The table below lists the ionisation energy, electron affinity and surface energy of 11 films with (11-20) faces, all calculated with PBEsol in GPAW 26.7.0.

```
crystal          crystal structure    film  ionisation energy (eV)  electron affinity (eV)  surface energy (J/m²)
ZnTe(11-20)               wurtzite   8.5 Å                    5.36                   3.171                  0.366
AlCoO3(11-20)                  R-3   7.2 Å                    5.90                   5.777                  2.176
ZnCd2Te3(11-20)               P3m1   9.0 Å                    5.27                   3.720                  0.263
MgSiAs2(11-20)                P3m1   8.0 Å                    4.93                   4.317                  0.331
ZnCdTe2(11-20)                 R3m   8.8 Å                    5.26                   3.644                  0.272
Al2AsP(11-20)                 P3m1  15.7 Å                    5.43                   3.933                  0.791
Y2MgC2(11-20)                P-6m2   7.5 Å                    2.89                   2.809                  1.272
CdS(11-20)                wurtzite   4.1 Å                    6.16                   3.823                  0.352
Hg2SeS(11-20)                 P3m1   4.3 Å                    5.55                   4.074                  0.156
CuCl(11-20)               wurtzite   9.3 Å                    5.23                   3.953                  0.036
AsP(11-20)                     R3m   5.4 Å                    5.00                   4.751                  0.663
```

Looking at the surface energy, the two ends of the range are AlCoO3(11-20) at 2.176 J/m² and CuCl(11-20) at 0.036 J/m². I could not find a clear connection between the ionisation energy and the surface energy in these results.